### Survey of volume per atom and maximum atomic spin moment across crystals that contain silver

The following 15 crystals that contain silver were calculated with PBE+U. The program was VASP. The table shows their volume per atom and maximum atomic spin moment.

```
crystal,volume per atom (Å³),max. spin moment of an atom (μB)
Li2VAgO3 (P4_2/mnm),11.64,1.45
CoAgSi2O6 (C2/c),11.73,2.74
NiAgAsO4 (Cmcm),12.31,1.82
MgNiAgF6 (P-31c),12.32,1.84
VCu2AgO4 (C2/c),13.75,0.00
NiAg2Si2O6 (Fdd2),13.91,1.80
NiAg2P2O7 (C2/c),14.44,1.81
MnAg2O3 (Cmc2_1),14.89,3.43
CaFeAgF6 (P-31c),14.93,4.43
Fe2AgBiO4 (P4/nmm),16.35,3.72
RbFeAgO2 (Cccm),17.92,4.05
GdAgRh (Pnma),20.69,6.92
Gd3Ag2P4 (Pnnm),21.88,6.88
Eu3Ag8Sn3 (Pnnm),24.07,6.75
CsGd2Ag3Se5 (Cmcm),27.45,6.87
```

The maximum atomic spin moment spans a range from 0.00 μB for VCu2AgO4 to 6.92 μB for GdAgRh. Crystals with a larger maximum atomic spin moment tend to have a larger volume per atom as well. The rule is not strict. Not every pair follows this. CoAgSi2O6 has a maximum atomic spin moment of 2.74 μB, and NiAg2Si2O6 one of 1.80 μB. The volume per atom of CoAgSi2O6 is smaller, however, at 11.73 Å³ compared with 13.91 Å³.